Zinc-doped crystals compared by density of states near the Fermi level and substitution energy

Here we compare 19 zinc-doped crystals by their density of states near the Fermi level and substitution energy. All values come from calculations with HSE06 in the unnamed plane-wave code.

| crystal | crystal structure | defect | DOS within 0.4 eV of the Fermi level (states/eV per atom) | substitution energy (eV) |
|---|---|---|---|---|
| TaC | rock salt | Zn-doped, cell of 54 atoms | 0.23 | 3.66 |
| Al2Pt | antifluorite | Zn-doped, cell of 24 atoms | 0.32 | 2.83 |
| MnB2 | P6/mmm | Zn-doped, cell of 24 atoms | 0.13 | 2.30 |
| Ti10Ga6C | P-31m | Zn-doped, cell of 51 atoms | 0.60 | 1.18 |
| LaGa2PtIr | Cmme | Zn-doped, cell of 30 atoms | 0.37 | 1.01 |
| CoPtO2 | R-3m | Zn-doped, cell of 28 atoms | 0.09 | 0.91 |
| Ti5Al2C3 | R-3m | Zn-doped, cell of 40 atoms | 0.27 | 0.76 |
| Nb2GaC | P6_3/mmc | Zn-doped, cell of 32 atoms | 0.32 | 0.64 |
| Ti3In | P6_3/mmc | Zn-doped, cell of 24 atoms | 0.73 | 0.57 |
| Nb4Al3 | P6/mmm | Zn-doped, cell of 28 atoms | 0.59 | 0.29 |
| CdSe | rock salt | Zn-doped, cell of 32 atoms | 0.09 | 0.14 |
| VMo4Si2Ge | I4/mcm | Zn-doped, cell of 32 atoms | 0.43 | 0.13 |
| Cu3Au | Cu3Au type | Zn-doped, cell of 32 atoms | 0.24 | 0.12 |
| Nb | bcc | Zn-doped, cell of 32 atoms | 1.09 | 0.00 |
| TiAl3 | Cu3Au type | Zn-doped, cell of 32 atoms | 0.42 | -0.14 |
| IrO2 | rutile | Zn-doped, cell of 24 atoms | 0.32 | -0.16 |
| Cu2GeS3 | Imm2 | Zn-doped, cell of 30 atoms | 0.09 | -0.22 |
| CuAu | P4/mmm | Zn-doped, cell of 32 atoms | 0.24 | -0.35 |
| CuRh2Si | Heusler | Zn-doped, cell of 32 atoms | 0.23 | -0.87 |

The mean density of states near the Fermi level is 0.67 states/eV per atom among the 3 crystals that contain niobium, compared with 0.30 states/eV per atom among the others. In this table, the density of states near the Fermi level and the substitution energy show no clear relation.